# Estimated Vickers hardness, elastic constant C13 and Debye temperature of crystals that contain arsenic

For 11 crystals that contain arsenic I computed the estimated Vickers hardness, elastic constant C13 and Debye temperature with PBE+D3(BJ). The calculations were carried out in CP2K, and the table summarizes the results.

```
crystal   structure  estimated Vickers hardness (GPa)  C13 (GPa)  elastic Debye temperature (K)
In3AsP2        P3m1                                 4      34.81                          267.8
AlIn2As3      I-4m2                                 4      46.13                          271.1
Al2SbAs        P3m1                                 5      28.57                          324.1
AlAs       wurtzite                                 6      34.35                          382.5
InBAs2        P-4m2                                 6      53.37                          330.5
Al4As3P       P-4m2                                 7      56.48                          419.6
Al3As2P        P3m1                                 7      38.96                          430.6
Al3As2P       I-4m2                                 7      57.39                          430.7
Al5As3P2        R3m                                 7      39.39                          439.8
Al3As2N       I-4m2                                 7      70.05                          452.6
AlBAs2        P-4m2                                10      57.97                          483.2
```

On the whole, the Debye temperature rises with the elastic constant C13: where the elastic constant C13 is higher, the Debye temperature is mostly higher too. This does not hold for AlIn2As3 and AlAs. Although AlIn2As3 has the higher elastic constant C13 (46.13 GPa against 34.35 GPa), its Debye temperature (271.1 K) is lower than that of AlAs (382.5 K).